This entry collects 11 films that contain rhenium. For each one, the density of states near the Fermi level, surface energy and work function were calculated with PBE, and the runs were done in VASP.

```
crystal	crystal structure	film	DOS within 0.2 eV of the Fermi level (states/eV per atom)	surface energy (J/m²)	work function (eV)
ReMoTe2S2(110)	Imm2	5.1 Å	0.396	0.4	4.615
ReTe2(001)	Pa-3	13.1 Å	0.609	0.5	4.586
Re2N(10-10)	P6_3/mmc	7.4 Å	0.619	2.0	5.239
YRe2(10-10)	P6_3/mmc	9.4 Å	0.640	2.0	3.119
Ni4ReMo(100)	C2/m	11.5 Å	0.996	2.5	5.102
TiRe(010)	Cmmm	18.2 Å	1.147	2.5	4.751
NbReSi(10-10)	P-62m	17.9 Å	0.560	2.6	4.443
Ru3Re(0001)	P6_3/mmc	6.5 Å	0.796	2.7	4.900
Fe3Re(0001)	P6_3/mmc	8.1 Å	1.181	2.8	5.186
ReMo(10-10)	R-3m	5.6 Å	1.288	2.9	4.386
ReWB(110)	Fmmm	6.1 Å	0.842	3.2	4.408
```

Looking down the table, you will see that a higher density of states near the Fermi level mostly comes with a higher surface energy, although not in every case. Compare NbReSi(10-10) with YRe2(10-10). The surface energy is 2.6 J/m² for NbReSi(10-10) and 2.0 J/m² for YRe2(10-10), so NbReSi(10-10) has the higher surface energy. Even so, its density of states near the Fermi level is lower: 0.560 states/eV per atom against 0.640 states/eV per atom. The surface energy spans a range from 0.4 J/m² for ReMoTe2S2(110) up to 3.2 J/m² for ReWB(110), which mark the lowest and highest values in the set.